Crystals of space group C222 that contain silicon: density, mean nearest-neighbour distance, lattice parameter b and lattice parameter c

This brief collects calculated values of density, mean nearest-neighbour distance, lattice parameter b and lattice parameter c for 6 crystals of space group C222 that contain silicon. All calculations were done with revTPSS in VASP.

```
crystal,density (g/cm³),mean nearest-neighbour distance (Å),b (Å),c (Å)
ZrHfTi2Si4Ge4,6.761,2.6231,8.84,4.9984
Ta2NbSi6,8.028,2.5665,8.25,6.5643
Ti2NbSi4Ge2,5.731,2.5531,8.24,6.5971
Ti2TaSi4Ge2,6.881,2.5503,8.23,6.5891
Ti2MoSi4Ge2,5.942,2.5337,8.18,6.5174
Ti2VSi4Ge2,5.440,2.5365,8.13,6.5076
```

Among these crystals, ZrHfTi2Si4Ge4 has the largest lattice parameter b (8.84 Å) and Ti2VSi4Ge2 the smallest (8.13 Å). As a rule, the lattice parameter b is larger where the mean nearest-neighbour distance is larger, though the trend is not strict. One exception is Ti2VSi4Ge2. Its mean nearest-neighbour distance of 2.5365 Å is larger than the 2.5337 Å of Ti2MoSi4Ge2, but its lattice parameter b, 8.13 Å, is smaller than that of Ti2MoSi4Ge2, 8.18 Å. The lattice parameter b changes direction along the group series Ti2VSi4Ge2 8.13 Å, Ti2NbSi4Ge2 8.24 Å, Ti2TaSi4Ge2 8.23 Å.